This table contains 8 crystals that contain fluorine. For each, the minimum direct gap, Poisson's ratio and bulk modulus were calculated with PBE in CP2K 2026.2.

| crystal | structure | minimum direct gap (eV) | Poisson's ratio | bulk modulus (GPa) |
|---|---|---|---|---|
| KLuF4 | R-3m | 6.551 | 0.28 | 52.51 |
| NaScF4 | R-3m | 6.116 | 0.29 | 60.63 |
| LuYF6 | P2/m | 7.199 | 0.30 | 84.63 |
| CsNaPb2F6 | R3 | 3.964 | 0.35 | 31.97 |
| BaPbF4 | R-3m | 4.859 | 0.32 | 58.94 |
| SrPbF4 | R-3m | 4.944 | 0.31 | 65.03 |
| NaInF4 | R-3m | 4.048 | 0.32 | 57.62 |
| LuScF6 | P2/m | 5.001 | 0.34 | 92.42 |

The Poisson's ratio is highest for CsNaPb2F6, at 0.35, and lowest for KLuF4, at 0.28. The minimum direct gap and the Poisson's ratio tend to move in opposite directions: where the minimum direct gap is larger, the Poisson's ratio is mostly lower. Compared with BaPbF4, LuScF6 has a larger minimum direct gap (5.001 eV against 4.859 eV) but a Poisson's ratio that is higher (0.34 against 0.32). This pair runs against the tendency. For the 3 crystals that contain lead, the mean Poisson's ratio is 0.33. The remaining entries average 0.31.